Calculated effective electron mass, effective hole mass and band gap of crystals that contain selenium

For this exercise, the effective electron mass, effective hole mass and band gap of 9 crystals that contain selenium were calculated with LDA, using GPAW 26.7.0 with local orbitals, and collected in the table below. The calculations started from structures that had been relaxed with rev-vdW-DF2. The column for mean atomic mass did not come from the calculations. It was worked out from the formula. Band gaps from LDA are usually underestimated compared with measurements. Calculations of this kind did not show whether all of these crystals can be made, and some of them exist only on paper.

| crystal | electron mass (mₑ) | hole mass (mₑ) | band gap (eV) | mean atomic mass (u) |
|---|---|---|---|---|
| Ge4SeS3 (R3m) | 0.62 | 0.20 | 0.30 | 58 |
| MoTeSe (P6_3mc) | 0.53 | 1.16 | 0.64 | 101 |
| W3MoSe8 (P-6m2) | 0.53 | 0.94 | 0.88 | 107 |
| BiSbTeSeS (Cm) | 0.42 | 0.28 | 0.42 | 114 |
| Bi2Sb2Te3SeS2 (Cm) | 0.30 | 0.33 | 0.53 | 119 |
| Bi2Sb2TeSe3S2 (Cm) | 0.27 | 0.86 | 0.45 | 109 |
| BiSbSe2S (Cm) | 0.23 | 0.49 | 0.35 | 104 |
| Ge2SeS (Pmc2_1) | 0.22 | 0.42 | 0.87 | 64 |
| Sn4TeSe3 (Pm) | 0.20 | 0.31 | 0.40 | 105 |

The table showed a tendency for the effective hole mass to be larger in crystals whose band gap was larger. One exception was BiSbTeSeS. Its band gap of 0.42 eV was larger than the 0.35 eV of BiSbSe2S, but its effective hole mass of 0.28 mₑ was smaller than the 0.49 mₑ of BiSbSe2S. In this set, the band gap ranged from 0.30 eV for Ge4SeS3 to 0.88 eV for W3MoSe8.